Point defects in crystals that contain titanium: density of states near the Fermi level, distance to the site's neighbours and change in volume per atom

Below are the density of states near the Fermi level, distance to the site's neighbours and change in volume per atom of 11 point defects in crystals that contain titanium, each calculated with r2SCAN using the unnamed code.

<table>
<tr><th>crystal</th><th>crystal structure</th><th>defect</th><th>DOS within 0.4 eV of the Fermi level (states/eV per atom)</th><th>mean distance to neighbours (Å)</th><th>change in volume (%)</th></tr>
<tr><td>TiTaSi4</td><td>F222</td><td>Mo-doped, cell of 36 atoms</td><td>0.294</td><td>2.842</td><td>−0.302</td></tr>
<tr><td>TiNbGe4</td><td>F222</td><td>16.7% Ta</td><td>0.340</td><td>2.813</td><td>0.198</td></tr>
<tr><td>TiIrO4</td><td>Cmmm</td><td>3.12% N</td><td>0.344</td><td>1.959</td><td>0.216</td></tr>
<tr><td>Ti2Si3Ge</td><td>P2</td><td>Ga-doped, cell of 36 atoms</td><td>0.363</td><td>2.705</td><td>0.149</td></tr>
<tr><td>Ti2AlC</td><td>P6_3/mmc</td><td>5.56% Sn</td><td>0.368</td><td>3.019</td><td>0.387</td></tr>
<tr><td>TiPt3Si4</td><td>Pm</td><td>Zn-doped, cell of 32 atoms</td><td>0.424</td><td>2.666</td><td>0.345</td></tr>
<tr><td>TiPt3</td><td>P6_3/mmc</td><td>Au-doped, cell of 32 atoms</td><td>0.526</td><td>2.794</td><td>0.463</td></tr>
<tr><td>TiAu2</td><td>I4/mmm</td><td>Cd-doped, cell of 27 atoms</td><td>0.530</td><td>2.862</td><td>0.730</td></tr>
<tr><td>TiAl3</td><td>Cu3Au type</td><td>Sn-doped, cell of 32 atoms</td><td>0.538</td><td>2.870</td><td>1.583</td></tr>
<tr><td>TiW7</td><td>Cmmm</td><td>7.14% Ta</td><td>0.564</td><td>2.769</td><td>0.687</td></tr>
<tr><td>TiPd3</td><td>P6_3/mmc</td><td>8.33% Au</td><td>0.627</td><td>2.779</td><td>1.235</td></tr>
</table>

The change in volume per atom and the density of states near the Fermi level tend to rise together in this table. TiNbGe4 with 16.7% Ta and Ga-doped Ti2Si3Ge do not fit the tendency. With 0.198 % against 0.149 %, TiNbGe4 with 16.7% Ta has the larger change in volume per atom, while its density of states near the Fermi level of 0.340 states/eV per atom is lower than the 0.363 states/eV per atom of Ga-doped Ti2Si3Ge. For the 3 entries that contain silicon, the mean change in volume per atom comes to 0.064 %. For the others it is 0.687 %. The largest change in volume per atom in the table belongs to Sn-doped TiAl3, at 1.583 %, and the smallest to Mo-doped TiTaSi4, at −0.302 %.